Calculations with PBEsol in Quantum ESPRESSO supply the defect formation energy and density of states near the Fermi level of 7 point defects in crystals that contain scandium, and these values make up the table below.

| crystal | crystal structure | defect | defect formation energy (eV) | DOS within 0.4 eV of the Fermi level (states/eV per atom) |
|---|---|---|---|---|
| ScTaB4 | Pmmm | Sc vacancy, cell of 23 atoms | 5.14 | 0.2 |
| SrScIr4 | F-43m | Ir-on-Sc antisite, cell of 24 atoms | 4.55 | 0.9 |
| ScCuSi | P-62m | Cu-on-Sc antisite, cell of 27 atoms | 2.69 | 0.3 |
| ScSe | NiAs type | B interstitial, cell of 37 atoms | 2.68 | 0.7 |
| ScInPt | P-62m | In vacancy, cell of 26 atoms | 2.35 | 0.6 |
| MgSc2Ga2 | P4/mbm | Ga interstitial, cell of 31 atoms | 0.47 | 0.6 |
| CaScPt4 | F-43m | Sc-on-Pt antisite, cell of 24 atoms | −0.31 | 0.6 |

In this table, the defect formation energy and the density of states near the Fermi level show no clear relation to each other. With defect formation energies of 2.69 eV and 2.68 eV, the Cu-on-Sc antisite in ScCuSi and the B interstitial in ScSe are almost alike in this respect, yet the density of states near the Fermi level is 0.3 states/eV per atom for the one and 0.7 states/eV per atom for the other. All defects considered here are neutral. Their energies are given for atoms exchanged with the pure elements.